**Maximum atomic spin moments for crystals that contain titanium**

This page collects calculated maximum atomic spin moments for 10 crystals that contain titanium. The calculations used LDA (VWN) as implemented in FLEUR MaX-R8.1. Structures come from an earlier relaxation with PBE. The column for mean atomic mass is taken from the formula of each crystal rather than calculated.

<table>
<tr><th>crystal</th><th>mean atomic mass (u)</th><th>max. spin moment of an atom (μB)</th></tr>
<tr><td>TiBeCdPb2 (P4/nmm)</td><td>117</td><td>0.00</td></tr>
<tr><td>TiW (P4/mmm)</td><td>116</td><td>0.00</td></tr>
<tr><td>TiAlCoMo (F-43m)</td><td>57</td><td>1.14</td></tr>
<tr><td>Ti3Co3SiGe2 (P-6)</td><td>55</td><td>0.00</td></tr>
<tr><td>HfTiVN3 (C2/m)</td><td>53</td><td>0.00</td></tr>
<tr><td>Ti3Co3Si2Ge (P-6)</td><td>50</td><td>0.00</td></tr>
<tr><td>ZrTi2TaVN5 (Imm2)</td><td>49</td><td>0.41</td></tr>
<tr><td>Ti2CoSi (F-43m)</td><td>46</td><td>1.31</td></tr>
<tr><td>TiCrN2 (P4/mmm)</td><td>32</td><td>2.19</td></tr>
<tr><td>KTiH3 (cubic perovskite)</td><td>18</td><td>1.29</td></tr>
</table>

The mean atomic mass mostly runs against the maximum atomic spin moment. A crystal whose maximum atomic spin moment is larger usually has a lower mean atomic mass. TiAlCoMo and Ti3Co3Si2Ge break the pattern. TiAlCoMo has the larger maximum atomic spin moment, 1.14 μB to 0.00 μB, but its mean atomic mass is higher, 57 u to 50 u.